The following table contains calculated values of the maximum atomic spin moment and density of states near the Fermi level for 8 point defects in crystals that contain chromium. The calculations were carried out in Quantum ESPRESSO with PBEsol.

```
crystal   crystal structure                               defect  max. spin moment of an atom (μB)  DOS within 0.4 eV of the Fermi level (states/eV per atom)
TaCrO4                 Cmmm  Cr-on-Ta antisite, cell of 24 atoms                               2.2                                                        0.2
Cr2CuSe4             spinel           Ag-doped, cell of 28 atoms                               2.6                                                        0.4
Ti2CrCN2              P-3m1            B-doped, cell of 24 atoms                               2.0                                                        0.4
Ti3CrN4              P4/mmm            C-doped, cell of 32 atoms                               1.9                                                        0.4
TaCrC2                 R-3m                             14.3% Mn                               1.9                                                        0.5
TiCrC2                 R-3m  Cr-on-Ti antisite, cell of 28 atoms                               1.1                                                        0.6
MnCrB2                 Amm2         Cr vacancy, cell of 23 atoms                               1.3                                                        0.8
Cr3Pt                 Pm-3n  Cr-on-Pt antisite, cell of 32 atoms                               0.0                                                        1.3
```

For most entries, a larger maximum atomic spin moment is accompanied by a lower density of states near the Fermi level. An exception is found in Ag-doped Cr2CuSe4 and the Cr-on-Ta antisite in TaCrO4: Ag-doped Cr2CuSe4 has the larger maximum atomic spin moment of the two (2.6 μB against 2.2 μB), yet its density of states near the Fermi level is higher than that of the Cr-on-Ta antisite in TaCrO4 (0.4 states/eV per atom against 0.2 states/eV per atom). The Cr-on-Pt antisite in Cr3Pt is found to have the highest density of states near the Fermi level in the table (1.3 states/eV per atom), while the Cr-on-Ta antisite in TaCrO4 has the lowest (0.2 states/eV per atom).